Here we have calculated the mean nearest-neighbour distance, formation energy and net spin moment per atom for 7 crystals that contain lithium, using PBE as the method and VASP 6.6.1 as the program, and collected the results in a table.

```
crystal	structure	mean nearest-neighbour distance (Å)	formation energy (eV/atom)	net moment per atom (μB)
Li2InFeS4	I-4m2	2.483	-0.6992	0.00
LiMn2Te4	spinel	2.703	-0.3491	1.00
LiMg6CrO8	P4/mmm	2.047	-2.5196	0.19
LiMnFeO4	Imma	1.919	-1.6593	0.84
Li3MnNi3O8	R-3m	1.953	-1.3778	0.40
Li2VTe2	P-4m2	2.765	-0.5474	0.60
LiVS2	P-3m1	2.479	-1.0965	0.50
```

- Reading down the column, we find that the mean nearest-neighbour distance is largest for Li2VTe2, at 2.765 Å, and smallest for LiMnFeO4, at 1.919 Å.
- As a rule of thumb for this table, a larger mean nearest-neighbour distance mostly comes with a higher formation energy, even if not every pair of crystals follows it.
- An exception can be found in LiMg6CrO8 and LiMnFeO4. With 2.047 Å, LiMg6CrO8 has a larger mean nearest-neighbour distance than LiMnFeO4 with 1.919 Å, yet its formation energy (-2.5196 eV/atom) is lower than the formation energy of LiMnFeO4 (-1.6593 eV/atom).